The table holds 9 crystals with the hcp structure with their volume per atom and density, all calculated with BLYP+D4 using the unnamed code.

```
crystal  volume per atom (Å³)  density (g/cm³)
Ru                      13.88            12.09
Os                      14.35            22.01
Ir                      14.48            22.04
Re                      14.93            20.71
Pd                      15.48            11.42
Au                      17.93            18.24
Mg                      23.22             1.74
Zr                      23.51             6.44
Gd                      32.33             8.08
```

- Gd has the largest volume per atom in the table (32.33 Å³), and Ru has the smallest volume per atom (13.88 Å³).
- On the whole the density falls as the volume per atom rises, with some exceptions.
- I note Ir as an exception. Against Ru, it has the larger volume per atom (14.48 Å³ against 13.88 Å³), while its density is higher (22.04 g/cm³ against 12.09 g/cm³).
- Why is Ir denser than Ru despite the larger volume per atom? Its mean atomic mass is higher: 192 u compared with 101 u. That accounts for it.